**Calculated minimum direct gap and minimum optical phonon frequency of crystals that contain hafnium**

Using AM05 as implemented in VASP 6.6.1, we computed the minimum direct gap and minimum optical phonon frequency of 6 crystals that contain hafnium. The table below summarizes these values.

```
crystal     structure  minimum direct gap (eV)  min. optical phonon at Γ (cm⁻¹)
HfPdGe   half-Heusler                     1.50                              172
HfSiO4           Cmmm                     1.83                              147
HfSnC2          P-4m2                     0.89                              119
HfPN3            Amm2                     0.81                               83
HfGeO4          I-4m2                     3.32                              146
ZrHfO4          P-4m2                     4.34                               88
```

Of all the entries, HfPdGe reaches the highest minimum optical phonon frequency, 172 cm⁻¹, whereas HfPN3 shows the lowest, 83 cm⁻¹. The data give no clear sign that the minimum optical phonon frequency depends on the minimum direct gap in this set.